## Worked example: the surface energy, mean nearest-neighbour distance, ionisation energy and minimum direct gap of films that contain oxygen

The following table gives calculated values for the surface energy, mean nearest-neighbour distance, ionisation energy and minimum direct gap of 16 films that contain oxygen. The calculations were carried out in the unnamed code with r2SCAN+rVV10.

| crystal | crystal structure | film | surface energy (J/m²) | mean nearest-neighbour distance (Å) | ionisation energy (eV) | minimum direct gap (eV) |
|---|---|---|---|---|---|---|
| InCuO2(11-20) | P6_3/mmc | 8.4 Å | 1.244 | 1.8924 | 4.508 | 0.465 |
| TiGeO4(100) | Cmmm | 9.6 Å | 1.111 | 1.8508 | 7.809 | 1.536 |
| CdO(001) | rock salt | 14.1 Å | 0.978 | 2.3398 | 5.001 | 1.652 |
| ZrTi3O8(010) | Cmmm | 10.0 Å | 1.188 | 1.9089 | 7.367 | 1.936 |
| Ca2SnO4(100) | Pbam | 8.6 Å | 1.951 | 2.1204 | 5.824 | 2.069 |
| TaVO5(010) | P2_1/m | 5.6 Å | 0.750 | 1.7629 | 7.242 | 2.618 |
| Ba3Sc2O6(101) | I4/mmm | 12.1 Å | 0.952 | 2.1917 | 4.402 | 2.827 |
| CaSnO3(11-20) | R-3 | 11.0 Å | 1.475 | 2.0761 | 6.573 | 2.899 |
| LaY3O6(11-20) | P3m1 | 5.6 Å | 1.626 | 2.1927 | 4.164 | 3.013 |
| NbAlO4(010) | Pbcn | 16.9 Å | 1.488 | 1.8453 | 7.125 | 3.164 |
| WO3(100) | P4/ncc | 5.2 Å | 1.066 | 1.7540 | 8.686 | 3.234 |
| LuVO4(110) | I4_1/amd | 5.0 Å | 1.097 | 1.7860 | 7.925 | 3.430 |
| MoPbO4(001) | I4_1/a | 6.2 Å | 0.429 | 1.8857 | 7.348 | 3.569 |
| SiGeO4(110) | I4_1md | 4.3 Å | 1.392 | 1.7313 | 9.078 | 3.962 |
| MgTiO3(0001) | R-3 | 13.9 Å | 1.400 | 1.8895 | 6.006 | 4.034 |
| BeO(001) | P4_2/mnm | 12.1 Å | 2.175 | 1.5855 | 7.299 | 6.129 |

Among these crystals, the ionisation energy is highest for SiGeO4(110) and lowest for LaY3O6(11-20), with values of 9.078 eV and 4.164 eV respectively. Broadly speaking, the mean nearest-neighbour distance decreases as the ionisation energy increases in this set, so that a higher ionisation energy generally means a smaller mean nearest-neighbour distance. The trend does not hold for ZrTi3O8(010) and NbAlO4(010). Although the ionisation energy of ZrTi3O8(010) is higher (7.367 eV compared with 7.125 eV), its mean nearest-neighbour distance of 1.9089 Å is larger than the 1.8453 Å of NbAlO4(010).